The volume per atom and density shown here were obtained from PET-MAD-S 1.6 calculations in UPET for 10 crystals of space group P4mm that contain sulfur. No calculation was needed for the mean atomic mass, as it was obtained from the formula of each crystal.

| crystal | volume per atom (Å³) | density (g/cm³) | mean atomic mass (u) |
|---|---|---|---|
| Cd3Pb3Se4S2 | 25.6 | 7.239 | 112 |
| BaHfSb2S2 | 25.7 | 6.721 | 104 |
| SrHfSb2S2 | 24.2 | 6.561 | 96 |
| TiPbSO2 | 16.7 | 6.357 | 64 |
| CaHfSb2S2 | 23.0 | 6.321 | 88 |
| ZnSn2Pb3S6 | 25.1 | 6.168 | 93 |
| Na2Ag2TeS | 22.7 | 5.128 | 70 |
| CoSbS3 | 19.4 | 4.749 | 55 |
| Cs2Na2TeS | 34.8 | 3.749 | 79 |
| Li2Mg2CS | 16.0 | 1.848 | 18 |

When the crystals were compared, those with a higher mean atomic mass mostly also had a higher density. The trend was broken by ZnSn2Pb3S6 and TiPbSO2: although the mean atomic mass of ZnSn2Pb3S6 (93 u) was higher than that of TiPbSO2 (64 u), its density (6.168 g/cm³) was lower than that of TiPbSO2 (6.357 g/cm³). The lower density of ZnSn2Pb3S6 came from the space its atoms occupied. Its volume per atom was 25.1 Å³, compared with 16.7 Å³ for TiPbSO2, and this outweighed the higher atomic mass. Calculations like these said nothing about whether the crystals can all be made. Some of them have never been more than paper structures.